### Formation energy and band gap of crystals that contain caesium from calculation

For 13 crystals that contain caesium, the following table gives the formation energy and band gap. These values come from calculations with PBEsol, carried out in ABINIT 10.8.3. While the other values are calculated, the mean atomic mass simply follows from the chemical formula of each crystal.

| crystal | structure | formation energy (eV/atom) | mean atomic mass (u) | band gap (eV) |
|---|---|---|---|---|
| Cs3BiSbBr9 | P3m1 | -1.37 | 103 | 2.100 |
| Cs5Cd2As3 | I4/mmm | -0.17 | 111 | 0.000 |
| Cs2BiSbO4 | P1 | -1.43 | 83 | 2.184 |
| Cs3Bi2Br9 | P-3m1 | -1.39 | 110 | 2.394 |
| CsInMo2O8 | P-3m1 | -2.00 | 47 | 4.166 |
| CsGeBrCl2 | P4/mmm | -1.35 | 71 | 0.305 |
| CsLuS2 | R-3m | -1.86 | 93 | 1.858 |
| CsAlMo2O8 | P-3m1 | -2.32 | 40 | 3.960 |
| CsBr | rock salt | -1.91 | 106 | 4.296 |
| CsCl | rock salt | -2.03 | 84 | 4.891 |
| Cs2HgS2 | Pbam | -0.89 | 106 | 2.208 |
| CsSrBr3 | Pnma | -2.17 | 92 | 4.561 |
| Cs2AgAsCl6 | P4/mmm | -1.25 | 66 | 0.000 |

The formation energy ranges from -2.32 eV/atom for CsAlMo2O8 up to -0.17 eV/atom for Cs5Cd2As3, so these two crystals mark the lowest and the highest formation energy in the table. The table suggests that the formation energy runs against the band gap, so that a larger band gap generally goes along with a lower formation energy. A counterexample is provided by Cs2HgS2, whose band gap of 2.208 eV is larger than the 1.858 eV of CsLuS2, while its formation energy (-0.89 eV/atom) is nevertheless higher than the -1.86 eV/atom of CsLuS2.

When band gaps are calculated with PBEsol, they are usually smaller than the measured gaps.